For 7 crystals of space group Pmc2_1 that contain palladium I computed the volume per atom and lattice parameter c with PBEsol in VASP 6.6.1, and the results are collected in the table below. The mean atomic mass does not depend on the calculations at all, as it is fixed by the formula.

| crystal | mean atomic mass (u) | volume per atom (Å³) | c (Å) |
|---|---|---|---|
| NiPdSi2 | 55.3 | 13.172 | 5.35 |
| NiPdPtSi | 97.1 | 13.484 | 5.53 |
| NiPdGe2 | 77.6 | 14.474 | 5.52 |
| PdPt2Si | 131.2 | 14.933 | 5.49 |
| ScTaGa2Pd2 | 96.4 | 16.078 | 6.24 |
| ZrPdGe2 | 85.7 | 17.297 | 6.37 |
| NiPdSn2 | 100.6 | 17.693 | 5.92 |

On the whole, a larger lattice parameter c goes along with a larger volume per atom in this set. The trend breaks for NiPdPtSi relative to PdPt2Si, where a larger lattice parameter c (5.53 Å rather than 5.49 Å) comes with a volume per atom that is smaller, namely 13.484 Å³ rather than 14.933 Å³.